The following table contains calculated values: the band gaps of 13 crystals of space group P6_3/mmc, obtained with HSE06+D3(BJ) in VASP. Structural relaxation was carried out beforehand, with r2SCAN+D3(BJ). The mean atomic mass is not a result of the calculations. It follows directly from the chemical formula.

<table>
<tr><th>crystal</th><th>band gap (eV)</th><th>mean atomic mass (u)</th></tr>
<tr><td>WSe2</td><td>1.5</td><td>113.93</td></tr>
<tr><td>GeS2</td><td>0.0</td><td>45.58</td></tr>
<tr><td>SnS2</td><td>1.0</td><td>60.94</td></tr>
<tr><td>GaTe</td><td>0.9</td><td>98.66</td></tr>
<tr><td>MoSe2</td><td>1.4</td><td>84.63</td></tr>
<tr><td>InS</td><td>1.7</td><td>73.44</td></tr>
<tr><td>GaSe</td><td>0.0</td><td>74.35</td></tr>
<tr><td>MoS2</td><td>1.5</td><td>53.36</td></tr>
<tr><td>TaS2</td><td>0.0</td><td>81.69</td></tr>
<tr><td>TiTe2</td><td>0.0</td><td>101.02</td></tr>
<tr><td>ZrS2</td><td>0.8</td><td>51.78</td></tr>
<tr><td>HfS2</td><td>0.9</td><td>80.87</td></tr>
<tr><td>WS2</td><td>1.6</td><td>82.65</td></tr>
</table>

For this set, the band gap and the mean atomic mass appear to be unrelated.